Computed density, volume per atom, band gap and minimum optical phonon frequency for a set of crystals that contain strontium

Using VASP 6.6.1 with GAM, we calculated the density, volume per atom, band gap and minimum optical phonon frequency of 9 crystals that contain strontium. The table summarizes the values.

| crystal | structure | density (g/cm³) | volume per atom (Å³) | band gap (eV) | min. optical phonon at Γ (cm⁻¹) |
|---|---|---|---|---|---|
| Sr2Au2AsP | P-6m2 | 7.36 | 25.4 | 0.000 | 43.2 |
| SrIrAs | P6_3/mmc | 8.11 | 24.2 | 0.000 | 43.4 |
| SrRhAs | P6_3/mmc | 6.06 | 24.2 | 0.000 | 52.5 |
| SrCa2Te3 | P-3m1 | 4.21 | 36.2 | 1.765 | 57.6 |
| SrCa2Se3 | P-3m1 | 3.84 | 29.1 | 2.263 | 70.3 |
| SrCa2SbN | P4/mmm | 3.90 | 25.9 | 0.000 | 81.7 |
| SrCa2S3 | P-3m1 | 2.90 | 25.2 | 2.705 | 95.3 |
| SrRu2O6 | P-31m | 5.03 | 14.2 | 0.000 | 115.4 |
| SrB2C2 | I4/mcm | 3.70 | 12.0 | 0.539 | 134.5 |

In most cases, a higher density goes together with a lower minimum optical phonon frequency. Comparing SrRu2O6 with SrCa2Se3 shows an exception. The density of SrRu2O6 is higher (5.03 g/cm³ against 3.84 g/cm³), while its minimum optical phonon frequency is higher (115.4 cm⁻¹ against 70.3 cm⁻¹). Taking the 3 crystals that contain arsenic as one group, their mean minimum optical phonon frequency is 46.4 cm⁻¹. The remaining crystals have a mean of 92.5 cm⁻¹. For SrCa2S3 95.3 cm⁻¹, SrCa2Se3 70.3 cm⁻¹, SrCa2Te3 57.6 cm⁻¹, where a single element moves down its group, the minimum optical phonon frequency goes down at each step.